**Crystals of three elements, mean nearest-neighbour distance and maximum atomic spin moment**

Calculated mean nearest-neighbour distance and maximum atomic spin moment for 8 crystals of three elements (PBE, VASP).

```
crystal                    mean nearest-neighbour distance (Å)  max. spin moment of an atom (μB)
NiCu5O8 (R-3m)                                           1.939                               0.5
MnCrB8 (C2/m)                                            1.792                               0.6
Ni9PdPt2 (Cmmm)                                          2.576                               0.7
CrFeNi2 (Pmmm)                                           2.475                               2.5
AlFe2Co3 (P-3m1)                                         2.453                               2.8
NdAlO3 (cubic perovskite)                                2.037                               2.9
VCrTe3 (R-3)                                             2.745                               3.2
NaEuTl2 (P4/mmm)                                         3.333                               6.6
```

- Of all entries, NaEuTl2 shows the largest mean nearest-neighbour distance (3.333 Å) and MnCrB8 the smallest (1.792 Å).
- Most crystals with a larger maximum atomic spin moment have a larger mean nearest-neighbour distance too, but the trend is not strict.
- The trend fails for NdAlO3 and Ni9PdPt2. Although the maximum atomic spin moment of NdAlO3 is larger (2.9 μB, against 0.7 μB), its mean nearest-neighbour distance is smaller, at 2.037 Å against 2.576 Å.